I calculated the change in volume per atom, substitution energy and distance to the site's neighbours of 9 boron-doped crystals with SevenNet-0, using SevenNet, and collect the results in the table below.

| crystal | crystal structure | defect | change in volume (%) | substitution energy (eV) | mean distance to neighbours (Å) |
|---|---|---|---|---|---|
| SnO2 | P4_2/mnm | B-doped, cell of 24 atoms | −0.878 | 1.7 | 2.09 |
| Si3Sn | Cm | B-doped, cell of 24 atoms | −3.018 | 0.4 | 2.23 |
| Ge | diamond | B-doped, cell of 54 atoms | −2.258 | 1.0 | 2.14 |
| Si3N4 | Fd-3m | B-doped, cell of 28 atoms | −2.043 | 2.6 | 1.73 |
| Cr23C6 | Fm-3m | B-doped, cell of 29 atoms | 0.778 | −0.2 | 2.15 |
| Si3GeSn2C4 | R3m | B-doped, cell of 30 atoms | 0.843 | −0.2 | 2.13 |
| SiO2 | C2/c | B-doped, cell of 24 atoms | −3.930 | 4.0 | 1.47 |
| Si2Ge | Cm | B-doped, cell of 24 atoms | −2.955 | 0.8 | 2.15 |
| HfTi2N3 | P-3m1 | B-doped, cell of 24 atoms | 1.958 | 2.6 | 2.23 |

Knowing the change in volume per atom of a crystal here gives no clear indication of its distance to the site's neighbours. The calculated change in volume per atom is smallest for B-doped SiO2, with −3.930 %, and largest for B-doped HfTi2N3, with 1.958 %. Averaged over the 5 crystals that contain silicon, the change in volume per atom is −2.221 %. For the other crystals the mean is −0.100 %.

The defects considered here carry no charge. Their energies are referenced to the pure elements, with which atoms are exchanged.